**Crystals of two elements compared by band gaps**

Calculations with SCAN in VASP give the band gaps shown here. The set holds 8 crystals of two elements. The geometry was not relaxed here. That step used PBE beforehand. The formula fixes the mean atomic mass. It is not an output of the calculations.

<table>
<tr><th>crystal</th><th>mean atomic mass (u)</th><th>band gap (eV)</th></tr>
<tr><td>CaSn3 (Cu3Au type)</td><td>99.05</td><td>0.000</td></tr>
<tr><td>Y2O3 (R-3c)</td><td>45.16</td><td>4.980</td></tr>
<tr><td>FePt3 (Cu3Au type)</td><td>160.27</td><td>0.000</td></tr>
<tr><td>NiSi (P2_13)</td><td>43.39</td><td>0.000</td></tr>
<tr><td>SiC (P-6m2)</td><td>20.05</td><td>0.863</td></tr>
<tr><td>NiGe (Pnma)</td><td>65.66</td><td>0.000</td></tr>
<tr><td>SiGe (Imm2)</td><td>50.36</td><td>0.322</td></tr>
<tr><td>FeSi (P2_13)</td><td>41.97</td><td>0.433</td></tr>
</table>

Look at band gap and mean atomic mass side by side. A larger band gap usually comes with a lower mean atomic mass. One exception is Y2O3 compared with FeSi. The band gap of Y2O3 is larger (4.980 eV against 0.433 eV). Its mean atomic mass, 45.16 u, is still higher than the 41.97 u of FeSi.